The table lists minimum direct gap and surface energy for 9 films with (001) faces that contain oxygen, calculated at the PBE level with GPAW 26.7.0.

```
crystal      crystal structure   film  minimum direct gap (eV)  surface energy (J/m²)
TiO2(001)               rutile  4.5 Å                     1.45                   1.89
NbNO(001)               P2_1/c  7.7 Å                     1.85                   1.24
NaBiO2(001)               C2/c  4.8 Å                     2.36                   0.25
MgGeO3(001)               C2/m  5.9 Å                     2.48                   0.84
ZrTiO4(001)               P2/c  5.2 Å                     3.03                   0.95
SrCO3(001)                Pnma  8.5 Å                     3.59                   0.56
SrMoO4(001)             I4_1/a  9.1 Å                     3.60                   0.38
YNbO4(001)                P2/c  8.0 Å                     3.67                   0.79
KClO4(001)                Pnma  3.7 Å                     5.45                   0.10
```

The surface energy tends to run against the minimum direct gap: a larger minimum direct gap usually comes with a lower surface energy. The tendency does not hold for YNbO4(001) and NaBiO2(001). With a larger minimum direct gap (3.67 eV against 2.36 eV), YNbO4(001) still has a higher surface energy (0.79 J/m² against 0.25 J/m²). The minimum direct gaps span 1.45 eV (TiO2(001)) to 5.45 eV (KClO4(001)).